**Survey of distance to the site's neighbours and change in volume per atom across point defects in crystals that contain selenium**

The distance to the site's neighbours and change in volume per atom tabulated here were calculated for 9 point defects in crystals that contain selenium. The calculations used LDA and were run in CP2K 2026.2.

\begin{tabular}{lrrrr}
\hline
crystal & crystal structure & defect & mean distance to neighbours (Å) & change in volume (\%) \\
\hline
ZrTiSe4 & P2/m & 25\% Bi, −1.5\% biaxial strain in the (100) plane & 2.9561 & 7.2 \\
MoSeS & P-3m1 & 25\% Bi & 3.0637 & 6.5 \\
Se & C2 & 16.7\% Bi, +2\% biaxial strain in the (11-20) plane & 2.8295 & 1.2 \\
Ge2TeSe & Cm & 11.1\% Bi, −1\% biaxial strain in the (010) plane & 2.9242 & -0.1 \\
ZnSe & wurtzite & 16.7\% Al, +2\% biaxial strain in the (0001) plane & 2.4435 & -0.9 \\
SnPb2TeSe2 & C2/m & Al-doped, cell of 30 atoms & 2.7173 & -1.4 \\
Ge2SnTe2Se & P3m1 & As-doped, cell of 24 atoms & 2.7524 & -1.6 \\
Ni3Pb2Se2 & R-3m & 12.5\% Ga & 2.6705 & -1.8 \\
ZnCu2GeSe4 & I-4 & B-doped, cell of 32 atoms & 2.1113 & -1.9 \\
\hline
\end{tabular}

At 7.2 %, the change in volume per atom of ZrTiSe4 with 25% Bi exceeds that of every other entry, and at -1.9 %, the change in volume per atom of B-doped ZnCu2GeSe4 is below all the rest. Crystals with a larger distance to the site's neighbours tend, on the whole, to have a larger change in volume per atom as well. An exception is As-doped Ge2SnTe2Se compared with ZnSe with 16.7% Al: although the distance to the site's neighbours of As-doped Ge2SnTe2Se is larger (2.7524 Å against 2.4435 Å), its change in volume per atom is smaller (-1.6 % against -0.9 %). Comparing ZrTiSe4 with 25% Bi with Ge2TeSe with 11.1% Bi shows that similar distances to the site's neighbours (2.9561 Å, 2.9242 Å) can coexist with quite different changes in volume per atom (7.2 %, -0.1 %).